**Calculated density of states near the Fermi level, formation energy and Fermi velocity of crystals that contain nickel**

The density of states near the Fermi level, formation energy and Fermi velocity of 9 crystals that contain nickel were computed at the LDA level with GPAW. The table below gives the results. The mean atomic masses were derived from the formulas alone.

<table>
<tr><th>crystal</th><th>DOS within 0.2 eV of the Fermi level (states/eV per atom)</th><th>formation energy (eV/atom)</th><th>mean atomic mass (u)</th><th>mean Fermi velocity (×10⁵ m/s)</th></tr>
<tr><td>Fe2NiCu (Cm)</td><td>0.9</td><td>0.1008</td><td>58</td><td>2.864</td></tr>
<tr><td>NiCu3 (I4/mmm)</td><td>0.4</td><td>0.0096</td><td>62</td><td>5.742</td></tr>
<tr><td>ZnNi (R-3m)</td><td>0.7</td><td>-0.1751</td><td>62</td><td>4.502</td></tr>
<tr><td>Ni3Au (Cu3Au type)</td><td>1.7</td><td>0.1110</td><td>93</td><td>2.176</td></tr>
<tr><td>NiSi (P4/mmm)</td><td>0.4</td><td>-0.3701</td><td>43</td><td>4.918</td></tr>
<tr><td>Al2NiCu (Heusler)</td><td>0.2</td><td>-0.4753</td><td>44</td><td>10.541</td></tr>
<tr><td>AlNi (R-3m)</td><td>0.4</td><td>-0.4342</td><td>43</td><td>6.650</td></tr>
<tr><td>Al2Ni (I4/mmm)</td><td>0.3</td><td>-0.4103</td><td>38</td><td>8.126</td></tr>
<tr><td>ScNi2Sn (Heusler)</td><td>0.6</td><td>-0.6366</td><td>70</td><td>3.802</td></tr>
</table>

The highest Fermi velocity in the table belonged to Al2NiCu (10.541 ×10⁵ m/s), the lowest to Ni3Au (2.176 ×10⁵ m/s). The Fermi velocity mostly fell as the density of states near the Fermi level rose across the table. Against this, ZnNi had a higher density of states near the Fermi level than ScNi2Sn (0.7 states/eV per atom and 0.6 states/eV per atom), while its Fermi velocity was higher (4.502 ×10⁵ m/s and 3.802 ×10⁵ m/s). The 3 crystals that contain aluminium had a mean Fermi velocity of 8.439 ×10⁵ m/s. The others had a mean of 4.001 ×10⁵ m/s.